Calculated band gap, ionisation energy and electron affinity of films with (10-10) faces that contain selenium

Calculated values of band gap, ionisation energy and electron affinity are tabulated for 12 films with (10-10) faces that contain selenium. The method is HSE06@PBE and the program GPAW 26.7.0. Before these calculations, the structures were relaxed with PBE.

\begin{tabular}{lrrrrr}
\hline
crystal & crystal structure & film & band gap (eV) & ionisation energy (eV) & electron affinity (eV) \\
\hline
MgZnSe2(10-10) & P6\_3mc & 3.6 Å & 3.410 & 6.65 & 3.24 \\
Mg3Te2Se(10-10) & P6\_3mc & 3.9 Å & 3.404 & 6.20 & 2.80 \\
Zn2SeS(10-10) & P6\_3mc & 6.8 Å & 2.757 & 6.36 & 3.61 \\
ZnSe(10-10) & wurtzite & 7.0 Å & 2.751 & 6.41 & 3.66 \\
Zn4SeS3(10-10) & – & 13 Å, Se at the surface & 2.722 & 6.25 & 3.53 \\
CdSe(10-10) & wurtzite & 3.8 Å & 2.472 & 6.22 & 3.75 \\
Mg3Cd3Te2SeS3(10-10) & P31m & 19.5 Å & 2.244 & 6.40 & 4.15 \\
Zn3Te2Se(10-10) & – & 11 Å, Se at the surface & 2.196 & 5.98 & 3.79 \\
Mg2Zn3SnSe3S3(10-10) & P31m & 12.1 Å & 2.163 & 5.41 & 3.25 \\
HgSe(10-10) & P3\_221 & 4.9 Å & 1.599 & 5.84 & 4.24 \\
Pb6SeS5(10-10) & P-3m1 & 3.7 Å & 1.560 & 4.99 & 3.43 \\
Pb3Te2Se(10-10) & P-3m1 & 7.9 Å & 1.079 & 5.03 & 3.95 \\
\hline
\end{tabular}

The band gap and the ionisation energy tend to rise together. The tendency does not hold for Mg3Te2Se(10-10) and Mg3Cd3Te2SeS3(10-10). Although Mg3Te2Se(10-10) has the larger band gap of the two (3.404 eV, 2.244 eV), its ionisation energy of 6.20 eV is lower than the 6.40 eV of Mg3Cd3Te2SeS3(10-10). For the 4 crystals that contain magnesium, the mean band gap is 2.805 eV. The remaining crystals give 2.142 eV.